**Calculated Fermi velocity, density and mean nearest-neighbour distance of crystals with the Heusler structure that contain nickel**

Calculations with LDA in SIESTA supply the Fermi velocity, density and mean nearest-neighbour distance of 7 crystals with the Heusler structure that contain nickel, and these values make up the table below. The column of mean atomic masses is derived from the formulas and not from the calculations.

| crystal | mean atomic mass (u) | mean Fermi velocity (×10⁵ m/s) | density (g/cm³) | mean nearest-neighbour distance (Å) |
|---|---|---|---|---|
| LiNi2Si | 38.1 | 5.43 | 6.34 | 2.35 |
| LiNi2Ge | 49.2 | 4.97 | 7.64 | 2.40 |
| LiGa2Ni | 51.3 | 9.93 | 7.11 | 2.50 |
| AlGaNi2 | 53.5 | 7.45 | 7.81 | 2.45 |
| TiGaNi2 | 58.7 | 2.74 | 8.19 | 2.49 |
| TiInNi2 | 70.0 | 2.87 | 8.68 | 2.59 |
| Co2NiSn | 73.8 | 1.96 | 10.06 | 2.51 |

A general tendency may be observed here: the higher the Fermi velocity, the lower, as a rule, the density. One exception is LiGa2Ni. Its Fermi velocity of 9.93 ×10⁵ m/s exceeds the 5.43 ×10⁵ m/s of LiNi2Si, while its density, at 7.11 g/cm³, is higher than that of LiNi2Si, at 6.34 g/cm³. As a rule, LDA gives slightly too small volumes and therefore slightly too high densities.